The table below lists 9 crystals that contain tungsten with their formation energy, minimum optical phonon frequency and mean nearest-neighbour distance, all calculated with PET-OMat-S in UPET.

| crystal | formation energy (eV/atom) | min. optical phonon at Γ (cm⁻¹) | mean nearest-neighbour distance (Å) |
|---|---|---|---|
| CuW (P4/nmm) | 0.332 | 22.0 | 2.593 |
| Re7W (Pmmm) | 0.104 | 44.4 | 2.756 |
| W4Mo3 (Fmmm) | −0.007 | 58.1 | 2.747 |
| NbW4 (C2/m) | −0.041 | 127.6 | 2.747 |
| Ti3Co8W (R3m) | −0.217 | −66.3 | 2.468 |
| Co3WSi8 (Cmmm) | −0.220 | −158.4 | 2.344 |
| TaAl6W (Cmmm) | −0.228 | 76.1 | 2.713 |
| NbW2Si6 (C222) | −0.361 | 139.6 | 2.562 |
| VW2N3 (Pmn2_1) | −0.621 | 100.2 | 2.138 |

The formation energy is highest for CuW (0.332 eV/atom) and lowest for VW2N3 (−0.621 eV/atom). Crystals with a higher formation energy tend to have a larger mean nearest-neighbour distance as well, though not in every case. One exception is CuW compared with NbW4: CuW has the higher formation energy of the two (0.332 eV/atom against −0.041 eV/atom), yet its mean nearest-neighbour distance is smaller (2.593 Å against 2.747 Å).

Imaginary phonon frequencies are written as negative values here. If the table has any, the structure is unstable in this form.